# Computed volume per atom and lattice parameter b of crystals of space group P2_1/m that contain nitrogen

The table holds calculated volume per atom and lattice parameter b. It covers 8 crystals of space group P2_1/m that contain nitrogen. The method is SevenNet-0, and the program is SevenNet 0.13.0.

| crystal | volume per atom (Å³) | b (Å) |
|---|---|---|
| Sc3AlN4 | 10.730 | 3.1086 |
| TaWMo2N2 | 12.384 | 3.1184 |
| LaCBrN2 | 17.230 | 4.0995 |
| Si2GeN4 | 11.258 | 2.9838 |
| ZrHfCN | 12.457 | 3.2757 |
| LaCN2Cl | 16.253 | 4.0274 |
| Ge2SiN4 | 11.944 | 3.0448 |
| Zr2TiN3 | 11.470 | 3.1957 |

The volume per atom ranges from 10.730 Å³ for Sc3AlN4 to 17.230 Å³ for LaCBrN2. Crystals with a larger volume per atom mostly have a larger lattice parameter b as well. TaWMo2N2 and Zr2TiN3 are one exception to this. The volume per atom of TaWMo2N2 is larger (12.384 Å³ against 11.470 Å³). Its lattice parameter b is smaller (3.1184 Å against 3.1957 Å). The 3 crystals that contain carbon have a mean volume per atom of 15.313 Å³. The others have a mean of 11.557 Å³.